# Computed surface energy and mean nearest-neighbour distance for films with (110) faces

Using MACE-MPA-0 in MACE, we calculated the surface energy and mean nearest-neighbour distance of 9 films with (110) faces, and the results are collected in the table below.

<table>
<tr><th>crystal</th><th>crystal structure</th><th>film</th><th>surface energy (J/m²)</th><th>mean nearest-neighbour distance (Å)</th></tr>
<tr><td>AlAs(110)</td><td>zinc blende</td><td>8.1 Å</td><td>0.65</td><td>2.448</td></tr>
<tr><td>TiAlRu2(110)</td><td>Heusler</td><td>8.5 Å</td><td>2.47</td><td>2.580</td></tr>
<tr><td>TiRu(110)</td><td>CsCl type</td><td>10.9 Å</td><td>2.39</td><td>2.623</td></tr>
<tr><td>CrCo2Si(110)</td><td>Heusler</td><td>5.9 Å</td><td>1.97</td><td>2.391</td></tr>
<tr><td>HfN(110)</td><td>rock salt</td><td>9.6 Å</td><td>2.38</td><td>2.194</td></tr>
<tr><td>Al3Rh(110)</td><td>P4/mmm</td><td>4.0 Å</td><td>1.29</td><td>2.578</td></tr>
<tr><td>BN(110)</td><td>zinc blende</td><td>7.7 Å</td><td>2.85</td><td>1.518</td></tr>
<tr><td>ZrO2(110)</td><td>P2_1/c</td><td>3.6 Å</td><td>0.94</td><td>2.026</td></tr>
<tr><td>Ba2FeBiO6(110)</td><td>Fm-3m</td><td>8.7 Å</td><td>1.22</td><td>2.146</td></tr>
</table>

No crystal in the table has a mean nearest-neighbour distance above that of TiRu(110), which comes to 2.623 Å, and none falls below that of BN(110), at 1.518 Å. Plotting the mean nearest-neighbour distance against the surface energy for these crystals would give a scatter with no clear trend.